Here are 15 films that contain caesium. The ionisation energy and band gap in each row come from HSE06@PBE calculations run in GPAW 26.7.0. The geometries come from an earlier relaxation with r2SCAN, not from the method used for the values.

```
crystal          crystal structure    film  ionisation energy (eV)  band gap (eV)
Cs4CdAsP(11-20)                R3m  12.4 Å                   2.596            1.0
CsRbO2(100)                   Imm2   6.3 Å                   3.215            2.1
CsO(010)                      Immm   6.4 Å                   3.570            2.6
CsAuO(100)                    Cmcm  11.6 Å                   3.603            2.2
CsLiS(11-20)              P6_3/mmc   6.4 Å                   4.321            2.8
Cs2Te3(110)                 Cmc2_1  13.7 Å                   4.426            1.5
Cs2S3(100)                  Cmc2_1  11.4 Å                   4.800            2.5
CsLuS2(11-20)                 R-3m   7.9 Å                   4.924            3.4
Cs2ZrI6(111)                 Fm-3m  20.0 Å                   6.187            3.1
CsICl2(10-10)                 R-3m   5.4 Å                   6.575            3.2
Cs2SeBr6(111)                Fm-3m  12.3 Å                   6.797            2.9
CsKF2(110)                  P4/mmm   5.7 Å                   6.813            6.1
Cs2PtBr6(110)                Fm-3m   7.5 Å                   7.208            2.7
CsReO4(001)               I4_1/amd  14.7 Å                   8.508            5.9
CsSbF6(11-20)                  R-3   3.8 Å                  11.155            8.1
```

The band gap ranges from 1.0 eV for Cs4CdAsP(11-20) up to 8.1 eV for CsSbF6(11-20). Crystals with a larger band gap mostly have a higher ionisation energy too. CsLuS2(11-20) and Cs2PtBr6(110) go against this. CsLuS2(11-20) has the larger band gap, 3.4 eV to 2.7 eV, while its ionisation energy of 4.924 eV is lower than the 7.208 eV of Cs2PtBr6(110). Another pair that does not fit is CsO(010) and Cs2Te3(110). With 2.6 eV against 1.5 eV, CsO(010) has the larger band gap. Its ionisation energy, however, is lower: 3.570 eV for CsO(010) against 4.426 eV for Cs2Te3(110).